# Crystals of space group Cmmm compared by volume per atom and density

Here we collect calculated volume per atom and density for 10 crystals of space group Cmmm. The calculations used SevenNet-l3i5 and were run in SevenNet. No calculation was needed for the mean atomic mass, since it follows from the formula.

```
crystal	mean atomic mass (u)	volume per atom (Å³)	density (g/cm³)
Li2CoCl4	30.66	19.393	2.6
Cr2MoO9	28.66	14.140	3.4
Ca3CdF8	32.05	13.950	3.8
VMnO4	28.31	10.042	4.7
InCuF4	42.39	14.650	4.8
Zr2HfSn3O9	57.40	14.643	6.5
FeCo	57.39	11.399	8.4
Hf3TiB4	78.32	13.485	9.6
NiIr	125.46	12.877	16.2
MnPt7	177.56	15.300	19.3
```

Of all the crystals listed, Li2CoCl4 has the largest volume per atom, at 19.393 Å³. The smallest value belongs to VMnO4, at 10.042 Å³. In this table there is no clear relation between the density and the volume per atom. To obtain the density, divide the mean atomic mass by the volume per atom. If the mass is given in u and the volume in Å³, a factor of 1.6605 converts the result to g/cm³.